The table holds 10 crystals of four elements. It lists their maximum atomic spin moments. SIESTA was used to compute these with optB88-vdW. A separate relaxation with PBE gave the crystal structures. Mean atomic mass is taken from the formula. It is not part of the computed results.

| crystal | max. spin moment of an atom (μB) | mean atomic mass (u) |
|---|---|---|
| Ti2Cr2AlN3 (P6_3mc) | 2.24 | 34 |
| Mg2CdCo3O6 (P3m1) | 2.59 | 36 |
| Mg2CdCu3O6 (P3m1) | 0.55 | 37 |
| LiLa2RuO6 (P2_1/c) | 1.79 | 48 |
| MnFeNi9Pt (P3m1) | 3.44 | 70 |
| MnFeCo9Pt (P3m1) | 2.94 | 70 |
| AlCdCoRu (P4mm) | 0.77 | 75 |
| VBiSe2O2 (Cmmm) | 0.85 | 75 |
| Hf4Cr2CN (P-3m1) | 2.50 | 105 |
| ZnCoPdPt (Pmm2) | 1.88 | 106 |

Of all crystals here, MnFeNi9Pt has the largest maximum atomic spin moment. Its value is 3.44 μB. The smallest maximum atomic spin moment is that of Mg2CdCu3O6, at 0.55 μB. No clear link between the mean atomic mass and the maximum atomic spin moment appears in this table. Among the crystals here, 3 contain platinum. For these, the maximum atomic spin moment averages 2.75 μB. For all others it averages 1.61 μB.